For 7 crystals of four elements, the volume per atom and density given below were calculated at the PBEsol level using VASP 6.6.1. Mean atomic mass is included as a quantity fixed by the formula, independent of the calculations.

| crystal | structure | volume per atom (Å³) | mean atomic mass (u) | density (g/cm³) |
|---|---|---|---|---|
| La2AgAuSb4 | Pccm | 25.4 | 133.7 | 8.75 |
| Ta3Au2AsO13 | R3m | 19.9 | 64.2 | 5.37 |
| ScTaPb2O6 | Fm-3m | 13.3 | 73.6 | 9.17 |
| K8Ta5Nb3O24 | Cm | 12.7 | 47.0 | 6.14 |
| LiMgBN2 | I-4m2 | 12.6 | 14.0 | 1.85 |
| Sr8ZrTi7O24 | P1 | 12.1 | 37.8 | 5.18 |
| BaSr3Ti4O12 | Im-3m | 12.0 | 39.2 | 5.41 |

Of all entries, the density is highest for ScTaPb2O6, at 9.17 g/cm³, and lowest for LiMgBN2, at 1.85 g/cm³. In general, the density is higher where the mean atomic mass is higher, although the trend is not strict.

La2AgAuSb4 and ScTaPb2O6 run against this tendency. The mean atomic mass of La2AgAuSb4 is higher (133.7 u against 73.6 u), yet its density is lower (8.75 g/cm³ against 9.17 g/cm³). The atoms of La2AgAuSb4 take up more room than those of ScTaPb2O6, at 25.4 Å³ against 13.3 Å³ per atom. This accounts for the lower density of La2AgAuSb4, even though its atoms are heavier on average.